### A comparison of Poisson's ratio, longitudinal speed of sound and mean nearest-neighbour distance in crystals of four elements

The table below lists the Poisson's ratio, longitudinal speed of sound and mean nearest-neighbour distance of 6 crystals of four elements. All values were calculated with PET-OMAD-S in UPET.

| crystal | structure | Poisson's ratio | longitudinal speed of sound (km/s) | mean nearest-neighbour distance (Å) |
|---|---|---|---|---|
| HfWSiC | Pmmm | 0.3072 | 5.10 | 2.3906 |
| Ge2SnPb2C | I-4m2 | 0.3222 | 3.29 | 2.5064 |
| Hf2Ti2C3N | R3m | 0.2047 | 7.03 | 2.1981 |
| Cd3TeSeS | P3m1 | 0.3671 | 3.51 | 2.6063 |
| TiSn3Se4S4 | C2/m | 0.2423 | 3.65 | 2.5413 |
| HfSiGeC | P3m1 | 0.3116 | 4.97 | 2.0901 |

In most cases, a crystal with a higher longitudinal speed of sound has a smaller mean nearest-neighbour distance. HfWSiC and HfSiGeC go against this tendency. HfWSiC has the higher longitudinal speed of sound of the two (5.10 km/s against 4.97 km/s), but its mean nearest-neighbour distance (2.3906 Å) is larger than that of HfSiGeC (2.0901 Å). The mean nearest-neighbour distance ranges from 2.0901 Å for HfSiGeC up to 2.6063 Å for Cd3TeSeS.

It should be kept in mind that these calculations cannot tell whether every one of these crystals can be made. Some of them exist only on paper.